**Calculated maximum atomic spin moment and volume per atom for crystals that contain nitrogen**

For each of 8 crystals that contain nitrogen, the maximum atomic spin moment and volume per atom were calculated with TPSS in VASP 6.6.1 and entered in the table below.

| crystal | structure | max. spin moment of an atom (μB) | volume per atom (Å³) |
|---|---|---|---|
| VN | zinc blende | 1.0 | 11.0 |
| TiTaCN | P-6m2 | 0.5 | 10.8 |
| Mn2Hg2N | Cmmm | 4.0 | 17.4 |
| TiNbCrN3 | Imm2 | 2.4 | 9.9 |
| Mg2Mn2N | P4/mmm | 3.8 | 14.1 |
| TiN | WC type | 0.4 | 9.8 |
| HfMoN2F2 | P-4m2 | 1.8 | 11.0 |
| TiNbVN3 | Imm2 | 1.1 | 9.9 |

- Of the crystals in the table, Mn2Hg2N has the largest maximum atomic spin moment, at 4.0 μB, and TiN the smallest, at 0.4 μB.
- The maximum atomic spin moment and the volume per atom broadly go together: crystals whose maximum atomic spin moment is larger mostly have a larger volume per atom.
- An exception is TiNbCrN3: its maximum atomic spin moment is larger than that of VN (2.4 μB against 1.0 μB), yet its volume per atom is smaller (9.9 Å³ against 11.0 Å³).
- Averaged over the 4 crystals that contain titanium, the maximum atomic spin moment is 1.1 μB, against 2.6 μB for the others.